Here we look at 9 crystals of space group Pmm2 that contain nitrogen. The table shows their lattice parameter a and Young's modulus. We calculated these values with PBEsol, using the unnamed plane-wave code.

| crystal | a (Å) | Young's modulus (GPa) |
|---|---|---|
| ZrNb3N4 | 3.003 | 481 |
| HfTi2TaN4 | 2.984 | 410 |
| Nb3MoN4 | 2.941 | 501 |
| TiTa2NbN4 | 2.913 | 537 |
| TaWMo2N4 | 2.870 | 516 |
| TaNbN2 | 2.864 | 592 |
| TaMoN2 | 2.846 | 518 |
| NbMoN2 | 2.835 | 524 |
| VMoN2 | 2.719 | 597 |

The lattice parameter a is largest for ZrNb3N4. Its value is 3.003 Å. The lattice parameter a is smallest for VMoN2. Its value is 2.719 Å. Now compare the Young's modulus with the lattice parameter a. Crystals with a higher Young's modulus mostly have a smaller lattice parameter a. This is a tendency, not a strict rule. Take TiTa2NbN4 and TaMoN2 as a counterexample. Their Young's modulus values are 537 GPa and 518 GPa. Their lattice parameter a values are 2.913 Å and 2.846 Å. So TiTa2NbN4 has the higher Young's modulus, but its lattice parameter a is larger.